**Minimum direct gap, mean nearest-neighbour distance and density of crystals that contain oxygen**

The following table gives the minimum direct gap, mean nearest-neighbour distance and density for 10 crystals that contain oxygen. The values are results of PBE0 calculations run in the unnamed plane-wave code.

```
crystal	minimum direct gap (eV)	mean nearest-neighbour distance (Å)	density (g/cm³)
Bi2SeO2 (I4/mmm)	2.85	2.5026	9.55
CdO (R3m)	1.74	2.1928	6.54
CaPbO3 (R-3)	3.91	2.1691	6.84
CaSnO3 (R-3)	5.88	2.0972	5.15
ZnO (R3m)	3.17	1.9767	5.67
CaGeO3 (R-3)	6.96	1.9585	4.62
CaTiO3 (R-3)	6.26	1.9549	3.75
Ca2SiO4 (I4/mmm)	7.71	1.9402	3.87
W2SO5 (P4mm)	2.57	1.8620	5.21
SiO2 (Pa-3)	7.40	1.8103	4.59
```

In general, the minimum direct gap is smaller where the density is higher. Against this tendency, CaPbO3 has a higher density than W2SO5 (6.84 g/cm³ and 5.21 g/cm³) but a larger minimum direct gap (3.91 eV and 2.57 eV). The comparison between Bi2SeO2 and CdO yields an additional exception, since Bi2SeO2 combines the higher density (9.55 g/cm³ versus 6.54 g/cm³) with a minimum direct gap that is larger than that of CdO (2.85 eV versus 1.74 eV).